The band gap and net spin moment per atom of crystals of space group C2/c from calculation

The following table gives 10 crystals of space group C2/c together with their band gap and net spin moment per atom, as obtained from PBE calculations run in CP2K 2026.2. The structures themselves come from an earlier relaxation with PBEsol, not from the method used for the properties. The mean atomic mass in the table is not a calculated result. It follows directly from the chemical formula.

<table>
<tr><th>crystal</th><th>band gap (eV)</th><th>mean atomic mass (u)</th><th>net moment per atom (μB)</th></tr>
<tr><td>Fe4B3</td><td>0.00</td><td>36.5</td><td>0.96</td></tr>
<tr><td>FeTeO4F</td><td>0.22</td><td>38.1</td><td>0.71</td></tr>
<tr><td>FeSO4F</td><td>0.59</td><td>24.4</td><td>0.71</td></tr>
<tr><td>Ti2CrN3</td><td>0.00</td><td>31.6</td><td>0.32</td></tr>
<tr><td>Co4B3</td><td>0.00</td><td>38.3</td><td>0.20</td></tr>
<tr><td>KMnSe2</td><td>0.00</td><td>63.0</td><td>0.00</td></tr>
<tr><td>KFeS2</td><td>0.60</td><td>39.8</td><td>0.00</td></tr>
<tr><td>KFeSe2</td><td>0.51</td><td>63.2</td><td>0.00</td></tr>
<tr><td>KFeTe2</td><td>0.24</td><td>87.5</td><td>0.00</td></tr>
<tr><td>NiPt3</td><td>0.00</td><td>161.0</td><td>0.00</td></tr>
</table>

Compare KFeS2 0.60 eV, KFeSe2 0.51 eV, KFeTe2 0.24 eV. These crystals differ in one element only, taken from successive periods of the same group, and each step down brings a fall in band gap. There is no obvious tendency connecting net spin moment per atom and band gap in this table, so one cannot be used to guess the other. Taking the mean band gap of the 6 crystals that contain iron gives 0.36 eV, and the same mean for all the others gives 0.00 eV.